The table below gives the work function, surface energy and density of states near the Fermi level of 11 films that contain zirconium, which I calculated with PBEsol in VASP.

```
crystal         crystal structure    film  work function (eV)  surface energy (J/m²)  DOS within 0.2 eV of the Fermi level (states/eV per atom)
ZrTa2C3(10-10)              P-3m1  11.0 Å               4.451                    3.9                                                      0.282
ZrHfC2(11-20)               P-6m2  10.0 Å               3.576                    3.6                                                      0.393
Zr2TiN3(001)                 Immm   4.7 Å               3.120                    3.0                                                      0.652
ZrAl3(100)                 I4/mmm   6.0 Å               4.350                    1.9                                                      0.688
ZrHfZn(110)                  I4mm   9.1 Å               4.176                    1.9                                                      1.052
ZrTaN2(10-10)               P-3m1   7.8 Å               3.954                    1.9                                                      0.510
ZrTi(100)                    Pmmn   7.6 Å               3.243                    1.8                                                      1.332
ZrTiC2(010)                  Pmmn   6.8 Å               4.165                    1.8                                                      0.190
Zr4TaC5(110)               I4/mmm   6.9 Å               3.749                    1.7                                                      0.160
MgZr(11-20)                  R-3m   7.6 Å               3.475                    1.5                                                      1.127
ZrCuSn2(100)               P4/nmm   8.3 Å               4.314                    1.4                                                      0.745
```

The density of states near the Fermi level and the work function do not follow each other in any clear way here. I find the largest value of work function for ZrTa2C3(10-10), 4.451 eV, and the smallest for Zr2TiN3(001), 3.120 eV. The 3 crystals that contain titanium have a mean work function of 3.509 eV, against 4.006 eV for the others.